**Lattice parameter b and lattice parameter a across crystals of space group Pc that contain sulfur**

The table below gives lattice parameter b and lattice parameter a for 11 crystals of space group Pc that contain sulfur, all calculated with MACE-MPA-0 using MACE.

```json
[
  {"crystal": "Fe2GeSeS2", "b (Å)": 5.679, "a (Å)": 5.72},
  {"crystal": "Fe2SbAsS2", "b (Å)": 5.776, "a (Å)": 5.90},
  {"crystal": "HfVS4", "b (Å)": 6.173, "a (Å)": 6.02},
  {"crystal": "ZrVS4", "b (Å)": 6.245, "a (Å)": 6.03},
  {"crystal": "HfTiS4", "b (Å)": 6.260, "a (Å)": 5.97},
  {"crystal": "ZrHfS4", "b (Å)": 6.404, "a (Å)": 6.13},
  {"crystal": "Li2ZnSnS4", "b (Å)": 6.801, "a (Å)": 6.43},
  {"crystal": "Li2MnSnS4", "b (Å)": 6.887, "a (Å)": 6.49},
  {"crystal": "Li2MgSnS4", "b (Å)": 6.915, "a (Å)": 6.50},
  {"crystal": "SnSeS", "b (Å)": 8.379, "a (Å)": 6.74},
  {"crystal": "Ga2Cu2Te3S", "b (Å)": 8.385, "a (Å)": 7.27}
]
```

The largest lattice parameter a in the table belongs to Ga2Cu2Te3S (7.27 Å), the smallest to Fe2GeSeS2 (5.72 Å). Where the lattice parameter b is larger, the lattice parameter a is usually larger too. One case against the trend: for HfTiS4 the lattice parameter b is 6.260 Å and the lattice parameter a is 5.97 Å, for HfVS4 the lattice parameter b is 6.173 Å and the lattice parameter a is 6.02 Å. The larger lattice parameter b here comes with the smaller lattice parameter a. Of the entries, 4 contain tin. Their mean lattice parameter a is 6.54 Å, while the other crystals come to 6.15 Å.

These calculations say nothing about whether every crystal listed here can actually be made, and some are known only on paper.